**Transverse speed of sound, refractive index and bulk modulus for a set of crystals of three elements**

We ran PBE calculations in VASP 6.6.1 for 11 crystals of three elements and report their transverse speed of sound, refractive index and bulk modulus in the following table.

| crystal | transverse speed of sound (km/s) | long-wavelength refractive index | bulk modulus (GPa) |
|---|---|---|---|
| Ge2SnO6 (C2) | 2.0 | 1.8 | 29 |
| Li8Se3S (Pm-3m) | 3.3 | 2.1 | 35 |
| Mg4TeSe3 (P-43m) | 2.1 | 2.2 | 42 |
| Ca3PF3 (Pm-3m) | 3.8 | 1.9 | 48 |
| LiCuO (Cmme) | 1.6 | 2.3 | 65 |
| GaAlP2 (P3m1) | 3.9 | 3.1 | 80 |
| Y2InN3 (P-3m1) | 3.6 | 3.0 | 157 |
| LaGaO3 (R-3c) | 3.3 | 2.2 | 161 |
| Zr3HfO8 (P2) | 3.3 | 2.2 | 166 |
| TiGeO3 (cubic perovskite) | 4.2 | 3.1 | 180 |
| Si3GeC4 (P-43m) | 6.7 | 2.7 | 202 |

In most cases, the crystal with the higher bulk modulus also has the higher refractive index. Against the tendency, the refractive index of Zr3HfO8 is lower than that of GaAlP2 (2.2 against 3.1), even though Zr3HfO8 has the higher bulk modulus (166 GPa against 80 GPa).